Densities of states near the Fermi level of crystals of four elements

For 12 crystals of four elements, the densities of states near the Fermi level were calculated with revTPSS, using VASP, and the results are collected in the following table. Prior to these calculations, all structures were relaxed with PBEsol. It should be kept in mind that the mean atomic mass is determined by the formula, not by the calculations. A calculation of this type says nothing about whether a given crystal can be made, and some of those listed here exist only on paper.

```
crystal      structure  DOS within 0.2 eV of the Fermi level (states/eV per atom)  mean atomic mass (u)
Li4CdGeO4         C2/m                                                      0.194                    28
AlB3Sb2N2          R3m                                                      0.111                    41
CoNiRuSi6         P3m1                                                      0.346                    43
HfTi3C2N2         Pmm2                                                      0.267                    47
Al4P2TeSe         Fmm2                                                      0.313                    47
NiPd2RuSi4          Pm                                                      0.256                    61
Co2Ni2As3P        Pmm2                                                      0.600                    61
Co3Pd2MoSi3       Amm2                                                      0.737                    63
K2OsBr2Cl4        Imm2                                                      0.543                    63
HfRuMoN3          I4mm                                                      0.714                    70
Al4NiPtRu2      P4/mmm                                                      0.271                    70
ZrHfRe2W2         Imm2                                                      0.626                   168
```

Within this set, the highest density of states near the Fermi level belongs to Co3Pd2MoSi3 (0.737 states/eV per atom), while the lowest density of states near the Fermi level is found for AlB3Sb2N2 (0.111 states/eV per atom). The table shows a broad tendency for the density of states near the Fermi level to follow the mean atomic mass: where the mean atomic mass is higher, the density of states near the Fermi level is usually higher too. Al4NiPtRu2 departs from this tendency. Its mean atomic mass is higher than that of Co2Ni2As3P (70 u against 61 u), yet its density of states near the Fermi level is lower (0.271 states/eV per atom against 0.600 states/eV per atom). The mean density of states near the Fermi level is 0.232 states/eV per atom among the 3 crystals that contain aluminium and 0.476 states/eV per atom among those that do not.